For 8 crystals with the fluorite structure the table gives maximum zone-centre phonon frequency without LO shift and linear thermal expansion coefficient at 300 K, each value calculated at the LDA level with Quantum ESPRESSO.

\begin{tabular}{lrr}
\hline
crystal & max. phonon at Γ, no LO shift (cm⁻¹) & linear thermal expansion at 300 K (×10⁻⁶/K) \\
\hline
VH2 & 1409 & 4.5 \\
ScH2 & 1231 & 5.6 \\
CaF2 & 339 & 15.8 \\
CoSi2 & 349 & 7.8 \\
SrF2 & 301 & 15.3 \\
LaH2 & 983 & 4.7 \\
SrCl2 & 192 & 19.6 \\
CaCl2 & 206 & 22.0 \\
\hline
\end{tabular}

If you sort by maximum zone-centre phonon frequency without LO shift, the linear thermal expansion coefficients at 300 K tend to drop as you go, so a higher maximum zone-centre phonon frequency without LO shift mostly goes with a smaller linear thermal expansion coefficient at 300 K. An exception is ScH2: its maximum zone-centre phonon frequency without LO shift is higher than that of LaH2 (1231 cm⁻¹ against 983 cm⁻¹), yet its linear thermal expansion coefficient at 300 K is larger (5.6 ×10⁻⁶/K against 4.7 ×10⁻⁶/K). Of the crystals here, 3 contain hydrogen. Their mean maximum zone-centre phonon frequency without LO shift is 1208 cm⁻¹, against 277 cm⁻¹ for the others.